Calculated elastic constant C44, transverse speed of sound and shear modulus of crystals that contain iron

For 8 crystals that contain iron we tabulate the elastic constant C44, transverse speed of sound and shear modulus. These are computed results, obtained with MACE-MPA-0 using MACE.

```
crystal,structure,C44 (GPa),transverse speed of sound (km/s),shear modulus (GPa)
KFe2S6,Fd-3m,13.40,1.6,8.32
Fe2Pd3Pt2,I4/mmm,94.35,2.0,55.64
FeRh,CsCl type,109.07,2.5,59.65
Fe3Co2Ni,P4/mmm,132.33,3.1,79.81
MnFeCo3Ni3,P4mm,122.87,3.1,83.89
FeCoPt2,I-4m2,123.29,2.4,86.86
Ti2FePt3,R-3m,68.87,2.6,90.26
TiGaFeCo,F-43m,133.52,3.5,96.76
```

The transverse speed of sound and the elastic constant C44 tend to rise together: a higher transverse speed of sound mostly goes with a higher elastic constant C44. Compare Ti2FePt3 with FeCoPt2. The transverse speed of sound is 2.6 km/s for Ti2FePt3 and 2.4 km/s for FeCoPt2, so Ti2FePt3 has the higher transverse speed of sound, but its elastic constant C44 is lower: 68.87 GPa against 123.29 GPa. For the elastic constant C44, the extremes are TiGaFeCo (133.52 GPa) and KFe2S6 (13.40 GPa), the former being the highest and the latter the lowest. The 4 crystals that contain cobalt have a mean elastic constant C44 of 128.00 GPa, the others a mean of 71.42 GPa.